Calculated change in volume per atom, distance to the site's neighbours and density of states near the Fermi level of vanadium-doped crystals that contain carbon

The following table contains the change in volume per atom, distance to the site's neighbours and density of states near the Fermi level of 15 vanadium-doped crystals that contain carbon. All values are calculated, using PBE in VASP.

| crystal | crystal structure | defect | change in volume (%) | mean distance to neighbours (Å) | DOS within 0.4 eV of the Fermi level (states/eV per atom) |
|---|---|---|---|---|---|
| Zr2HfCN2 | P3m1 | V-doped, cell of 24 atoms | -1.7 | 2.2659 | 0.34 |
| HfC | rock salt | V-doped, cell of 32 atoms | -1.7 | 2.2471 | 0.19 |
| Ta3CN2 | P-6m2 | V-doped, cell of 24 atoms | -1.5 | 2.1984 | 0.41 |
| TaSiC2 | P6_3mc | V-doped, cell of 32 atoms | -1.4 | 1.9925 | 0.36 |
| Nb2C | CdI2 type | V-doped, cell of 27 atoms | -1.1 | 2.0980 | 0.52 |
| TaC | rock salt | V-doped, cell of 32 atoms | -1.0 | 2.2044 | 0.34 |
| TiCrAlC | P6_3mc | V-doped, cell of 32 atoms | -0.8 | 2.0255 | 0.59 |
| Ta2NbC2 | R-3m | V-doped, cell of 35 atoms | -0.8 | 2.0734 | 0.36 |
| Ti5C2N3 | C2/m | V-doped, cell of 30 atoms | -0.8 | 2.1293 | 0.35 |
| MoSiC2 | P3m1 | V-doped, cell of 32 atoms | -0.7 | 1.9840 | 0.38 |
| Ti2CN | R-3m | V-doped, cell of 28 atoms | -0.7 | 2.1254 | 0.35 |
| WSiC2 | R3m | V-doped, cell of 28 atoms | -0.7 | 2.0046 | 0.40 |
| TiNb3Mo2C3 | P3m1 | V-doped, cell of 36 atoms | -0.5 | 2.0588 | 0.52 |
| HfTiCN | P4/mmm | V-doped, cell of 32 atoms | -0.5 | 2.2214 | 0.32 |
| HfTi2CN2 | I4/mmm | V-doped, cell of 30 atoms | -0.3 | 2.1928 | 0.37 |

The density of states near the Fermi level ranges from 0.19 states/eV per atom for V-doped HfC to 0.59 states/eV per atom for V-doped TiCrAlC. On the whole, the distance to the site's neighbours is smaller where the density of states near the Fermi level is higher, though the tendency is not strict.

V-doped Nb2C and V-doped TaSiC2 run against this tendency. V-doped Nb2C has the higher density of states near the Fermi level of the two (0.52 states/eV per atom against 0.36 states/eV per atom), yet its distance to the site's neighbours is larger (2.0980 Å against 1.9925 Å). Another exception concerns V-doped Ta3CN2 and V-doped Ta2NbC2. Of the two, V-doped Ta3CN2 has the higher density of states near the Fermi level, 0.41 states/eV per atom as opposed to 0.36 states/eV per atom. Its distance to the site's neighbours, however, is larger than that of V-doped Ta2NbC2, at 2.1984 Å against 2.0734 Å. For the 4 entries that contain hafnium, the density of states near the Fermi level averages 0.30 states/eV per atom. The remaining entries average 0.42 states/eV per atom.